**Calculated maximum atomic spin moment and formation energy of crystals of space group C2/m**

For 19 crystals of space group C2/m we calculated the maximum atomic spin moment and formation energy with PBEsol in VASP, and the results are in the table below. Keep in mind that the mean atomic mass is worked out from the formula alone.

```
crystal    mean atomic mass (u)  max. spin moment of an atom (μB)  formation energy (eV/atom)
MnFe2                        56                             1.451                     -0.0117
MnFe3Ni8                     58                             2.789                     -0.0370
Co3Pt2                      113                             1.759                     -0.0516
MnRhSb6                     111                             2.098                     -0.1958
CoNiO2                       37                             2.241                     -0.6509
Nb2Co7                       66                             0.929                     -0.1437
VAg4                         96                             2.298                      0.2417
CoNi4                        59                             1.693                     -0.0028
TiFe2BiO6                    46                             1.723                     -1.4515
Co2Cu2Ag                     71                             1.624                      0.2741
Ni2PdPt                     105                             0.780                      0.0019
Na2CoNiO4                    28                             0.813                     -1.2983
Co5NiIr2                     92                             1.760                      0.0410
Zr4VCr2N7                    44                             2.562                     -1.3685
Co6Ir                        78                             1.684                      0.0499
FeCo3                        58                             2.440                      0.0301
Fe6Ru                        62                             2.300                      0.0847
Co5Pd2                       73                             1.783                      0.0641
VBiTe4                      128                             1.439                     -0.1027
```

The mean atomic mass and the maximum atomic spin moment show no obvious trend against each other in this set. In terms of maximum atomic spin moment, Ni2PdPt sits at the low end with 0.780 μB and MnFe3Ni8 at the high end with 2.789 μB.